The table below lists the mean nearest-neighbour distance, longitudinal speed of sound and elastic constant C13 of 7 crystals of space group P-3m1, calculated with PBEsol in VASP.

| crystal | mean nearest-neighbour distance (Å) | longitudinal speed of sound (km/s) | C13 (GPa) |
|---|---|---|---|
| TiTaN2 | 2.16 | 7.557 | 178.83 |
| TiAl | 2.77 | 7.123 | 61.18 |
| AlIn2Sb3 | 2.93 | 3.388 | 54.70 |
| CaZn2As2 | 2.60 | 4.638 | 31.39 |
| CaCd2Sb2 | 2.93 | 3.419 | 25.93 |
| SrCd2Sb2 | 2.96 | 3.284 | 25.46 |
| K2GeF6 | 2.05 | 3.699 | 14.87 |

In most cases, the crystal with the larger mean nearest-neighbour distance has the lower longitudinal speed of sound. Compare TiAl and K2GeF6: TiAl has a larger mean nearest-neighbour distance, 2.77 Å against 2.05 Å, and still its longitudinal speed of sound of 7.123 km/s is higher than the 3.699 km/s of K2GeF6. SrCd2Sb2 has the largest mean nearest-neighbour distance in the table, 2.96 Å, and K2GeF6 the smallest, 2.05 Å.